### Defect formation energy and gap between filled and empty levels of point defects in crystals that contain tin

This table gives calculated defect formation energy and gap between filled and empty levels for 10 point defects in crystals that contain tin. The calculations used PBE and were run in VASP 6.6.1.

```
crystal,crystal structure,defect,defect formation energy (eV),gap between filled and empty levels (eV)
Si3Ge3SnC,R3m,"C-on-Si antisite, cell of 32 atoms",2.81,0.0
Si7Sn,P-43m,"Si vacancy (next to 3 Si and 1 Sn), cell of 31 atoms",2.32,0.0
Ge5Sn3,P3m1,"Sn vacancy (site 1 of 3), cell of 31 atoms",2.05,0.0
Si4Ge5Sn,Cm,"Ge vacancy (site 5 of 5), cell of 29 atoms",1.93,0.0
Si7Sn5,P3m1,"Si vacancy (site 2 of 7), cell of 35 atoms",1.68,0.0
Si5Ge2Sn,R3m,"Sn-on-Si antisite (site 1 of 5), cell of 32 atoms",0.37,0.1
Si3Sn,P-4m2,"Si-on-Sn antisite, +1.6% biaxial strain in the (001) plane, cell of 32 atoms",0.30,0.4
Sn4Se7S,–,"S-on-Se antisite (site 4 of 7), sheet, cell of 36 atoms",-0.02,0.8
Sn3TeSe2,Immm,"Se-on-Te antisite, cell of 30 atoms",-0.36,0.1
SiGe4SnN8,R3m,"Si-on-Ge antisite (6-fold site), cell of 28 atoms",-2.08,1.4
```

On the whole, the defect formation energy drops as the gap between filled and empty levels rises, though not in every case. The Si-on-Sn antisite in Si3Sn and the Se-on-Te antisite in Sn3TeSe2 run the other way. The gap between filled and empty levels of the Si-on-Sn antisite in Si3Sn, at 0.4 eV, is larger than the 0.1 eV of the Se-on-Te antisite in Sn3TeSe2, yet the defect formation energy of the Si-on-Sn antisite in Si3Sn is higher, at 0.30 eV against -0.36 eV.

Each defect is neutral, and any atom that is added or removed comes from or goes to the pure element.